## Table of computed density of states near the Fermi level, volume per atom and formation energy for crystals that contain tantalum

For 10 crystals that contain tantalum, the density of states near the Fermi level, volume per atom and formation energy given here were obtained from calculations with SCAN, performed in GPAW 26.7.0.

```
crystal  structure  DOS within 0.2 eV of the Fermi level (states/eV per atom)  volume per atom (Å³)  formation energy (eV/atom)
TaPtRu2    Heusler                                                       1.17                  14.9                     -0.1181
TaW2Mo        Pmmm                                                       0.39                  16.0                     -0.0983
TaP        WC type                                                       0.14                  15.6                     -0.9624
TaNbC2       P-6m2                                                       0.35                  11.0                     -0.5420
TaC      rock salt                                                       0.30                  11.0                     -0.6402
TaS4        P4/mcc                                                       0.20                  18.6                     -0.6428
TaSe4       P4/mcc                                                       0.23                  22.6                     -0.5214
TaVW2         Pmmm                                                       0.86                  15.4                     -0.0559
TiTaW2        Pmmm                                                       1.12                  16.1                     -0.0024
TaRuGe       P-6m2                                                       0.45                  15.0                     -0.4465
```

- The table shows a tendency for the formation energy to increase along with the density of states near the Fermi level, such that crystals with a higher density of states near the Fermi level mostly have a higher formation energy.
- TaPtRu2 and TaVW2 do not follow the tendency. The density of states near the Fermi level is 1.17 states/eV per atom for TaPtRu2 and 0.86 states/eV per atom for TaVW2, so higher for TaPtRu2, while the formation energy of TaPtRu2 (-0.1181 eV/atom) is lower than that of TaVW2 (-0.0559 eV/atom).
- Among the crystals in the table, TaPtRu2 has the highest density of states near the Fermi level, at 1.17 states/eV per atom, and TaP has the lowest density of states near the Fermi level, at 0.14 states/eV per atom.
- Among the crystals in the table, 3 contain tungsten. Their mean density of states near the Fermi level is 0.79 states/eV per atom, compared with 0.41 states/eV per atom for the remainder.